The table lists the calculated density of states near the Fermi level, work function, surface energy and mean nearest-neighbour distance of 8 films that contain nitrogen. All values were obtained with r2SCAN in the unnamed code.

| crystal | crystal structure | film | DOS within 0.2 eV of the Fermi level (states/eV per atom) | work function (eV) | surface energy (J/m²) | mean nearest-neighbour distance (Å) |
|---|---|---|---|---|---|---|
| Ta2WCN2(010) | Amm2 | 8.8 Å | 0.5 | 4.30 | 3.580 | 2.15 |
| Ta2N(10-11) | P-31m | 13.4 Å | 0.5 | 3.63 | 3.064 | 2.11 |
| ZrHf2TiN4(010) | C2/m | 7.9 Å | 0.5 | 3.35 | 2.856 | 2.11 |
| ZrV2CN2(11-20) | P3m1 | 6.1 Å | 0.4 | 3.43 | 2.262 | 1.94 |
| HfVN2(11-20) | P-6m2 | 5.9 Å | 0.6 | 3.82 | 2.179 | 1.99 |
| Hf3CN2(110) | I4/mmm | 6.9 Å | 0.2 | 2.51 | 1.716 | 2.22 |
| ZrHfN2(110) | P4/mmm | 11.3 Å | 0.3 | 2.19 | 1.617 | 2.24 |
| ZrTi2N2O(110) | I4mm | 4.4 Å | 0.5 | 2.44 | 1.269 | 2.10 |

The surface energy ranges from 1.269 J/m² for ZrTi2N2O(110) to 3.580 J/m² for Ta2WCN2(010). The surface energy and the work function tend to rise together: where the surface energy is higher, the work function is mostly larger as well. ZrHf2TiN4(010) and HfVN2(11-20) depart from this tendency. The surface energy of ZrHf2TiN4(010) is higher (2.856 J/m² against 2.179 J/m²), but its work function is smaller (3.35 eV against 3.82 eV).